For 9 crystals of space group P3m1 that contain phosphorus, the formation energy, band gap, density and lattice parameter a given below were obtained from LDA calculations performed in GPAW 26.7.0.

```
crystal     formation energy (eV/atom)  band gap (eV)  density (g/cm³)  a (Å)
TaWMoP3                         -0.771           0.00            10.67   3.21
MgHg2AsP                        -0.048           0.00             8.50   4.17
TaNbP2                          -0.162           0.00             7.58   3.33
In3As2P                         -0.212           0.00             5.51   4.21
InBPN                           -0.293           0.00             5.32   3.31
Cd2PCl                          -0.362           0.00             4.69   4.23
GaBPN                           -0.545           0.51             4.48   3.17
Al3Ga3AsP5                      -0.466           1.16             3.52   3.86
AlBPN                           -0.913           1.07             3.06   3.13
```

With 4.23 Å, Cd2PCl shows the largest lattice parameter a of the crystals listed, whereas AlBPN shows the smallest lattice parameter a, 3.13 Å. Across the table, lattice parameter a and formation energy tend to increase together: crystals with a larger lattice parameter a mostly have a higher formation energy. The tendency does not hold for Cd2PCl relative to TaNbP2: with 4.23 Å against 3.33 Å, Cd2PCl has the larger lattice parameter a, but its formation energy of -0.362 eV/atom is lower than that of TaNbP2, -0.162 eV/atom. Likewise, Al3Ga3AsP5 has a larger lattice parameter a than InBPN (3.86 Å and 3.31 Å, respectively), while the formation energy of Al3Ga3AsP5 (-0.466 eV/atom) is lower than that of InBPN (-0.293 eV/atom). For AlBPN 3.13 Å, GaBPN 3.17 Å, InBPN 3.31 Å, which differ only in one element taken down a group, the lattice parameter a grows steadily. Although the lattice parameter a of GaBPN (3.17 Å) is close to that of AlBPN (3.13 Å), the formation energy is -0.545 eV/atom for GaBPN and -0.913 eV/atom for AlBPN. A mean lattice parameter a of 4.08 Å is found for the 3 crystals that contain arsenic, against 3.40 Å for the rest.

Not all of these crystals are necessarily accessible. Calculations of this kind do not decide the question, and some crystals exist only on paper.